Computed density of states near the Fermi level, Fermi velocity and formation energy for crystals of three elements

Listed here are 16 crystals of three elements with their density of states near the Fermi level, Fermi velocity and formation energy, calculated with PBEsol in VASP 6.6.1. The mean atomic mass needs no calculation. It follows from the formula.

\begin{tabular}{lrrrrr}
\hline
crystal & structure & DOS within 0.2 eV of the Fermi level (states/eV per atom) & mean atomic mass (u) & mean Fermi velocity (×10⁵ m/s) & formation energy (eV/atom) \\
\hline
TbInAs & P-6m2 & 3.0 & 116.22 & 1.0 & -0.524 \\
NiRh2Ru & P3m1 & 1.4 & 91.40 & 3.1 & 0.074 \\
V2CoAu & P4/mmm & 1.4 & 89.45 & 2.4 & 0.016 \\
Zr2NiPt & P4/mmm & 1.1 & 109.06 & 4.0 & -0.645 \\
Ti2CoCu & Pm & 1.0 & 54.55 & 2.3 & -0.228 \\
HfWSi & half-Heusler & 0.9 & 130.14 & 2.1 & 0.550 \\
HgRuAs2 & R3m & 0.8 & 112.88 & 3.7 & 0.306 \\
CuHgO2 & P3m1 & 0.8 & 74.03 & 1.9 & -0.281 \\
GaNiPd2 & Pmm2 & 0.8 & 85.31 & 2.7 & -0.319 \\
Cr2SbTe & P-6m2 & 0.6 & 88.34 & 3.9 & 0.099 \\
ZrWSi2 & Pmmm & 0.6 & 82.81 & 5.4 & -0.219 \\
VMoB2 & Amm2 & 0.5 & 42.13 & 4.5 & -0.751 \\
InAgSn & Imm2 & 0.4 & 113.80 & 11.0 & 0.037 \\
InAu2Bi & P-6m2 & 0.3 & 179.44 & 10.3 & -0.136 \\
ZrCrN2 & R-3m & 0.2 & 42.81 & 6.2 & -1.249 \\
BeGeBi2 & P3m1 & 0.2 & 124.90 & 5.2 & 0.297 \\
\hline
\end{tabular}

There is a tendency for the density of states near the Fermi level to decrease as the Fermi velocity increases. NiRh2Ru and CuHgO2 go against this tendency. The Fermi velocity of NiRh2Ru is higher (3.1 ×10⁵ m/s against 1.9 ×10⁵ m/s), yet its density of states near the Fermi level is higher (1.4 states/eV per atom against 0.8 states/eV per atom). Zr2NiPt and GaNiPd2 likewise depart from the trend. Of the two, Zr2NiPt has the higher Fermi velocity (4.0 ×10⁵ m/s and 2.7 ×10⁵ m/s). The density of states near the Fermi level of Zr2NiPt (1.1 states/eV per atom) is nonetheless higher than that of GaNiPd2 (0.8 states/eV per atom). The 3 crystals that contain indium have a mean Fermi velocity of 7.4 ×10⁵ m/s. The others have a mean of 3.6 ×10⁵ m/s.